This table brings together 8 crystals that contain copper and reports their Fermi velocity and density of states near the Fermi level, which we compute with r2SCAN+rVV10 in VASP 6.6.1. We take the geometries from an earlier relaxation with r2SCAN. Unlike the other columns, the mean atomic mass needs no calculation, since the formula fixes it.

| crystal | mean Fermi velocity (×10⁵ m/s) | DOS within 0.2 eV of the Fermi level (states/eV per atom) | mean atomic mass (u) |
|---|---|---|---|
| Mn2NiCu (R3m) | 2.47 | 1.189 | 58.03 |
| NiCuSb2 (P-3m1) | 7.71 | 0.358 | 91.44 |
| GaCuAu2 (Heusler) | 12.68 | 0.266 | 131.80 |
| ZnCuSe2 (R3m) | 4.51 | 0.481 | 71.72 |
| SrGaCu2 (R-3m) | 6.55 | 0.450 | 71.11 |
| CdCuSe2 (R3m) | 4.06 | 0.566 | 83.47 |
| ZnCuTeS (R3m) | 4.79 | 0.389 | 72.15 |
| ZrAlCu2 (Heusler) | 7.60 | 0.295 | 61.32 |

GaCuAu2 has the highest Fermi velocity in the table, 12.68 ×10⁵ m/s, and Mn2NiCu the lowest, 2.47 ×10⁵ m/s. A higher Fermi velocity usually goes with a lower density of states near the Fermi level, although the trend is not strict. Compare NiCuSb2 with ZrAlCu2: the Fermi velocity of NiCuSb2, 7.71 ×10⁵ m/s, exceeds that of ZrAlCu2, 7.60 ×10⁵ m/s, yet the density of states near the Fermi level of NiCuSb2, 0.358 states/eV per atom, is higher than the 0.295 states/eV per atom of ZrAlCu2.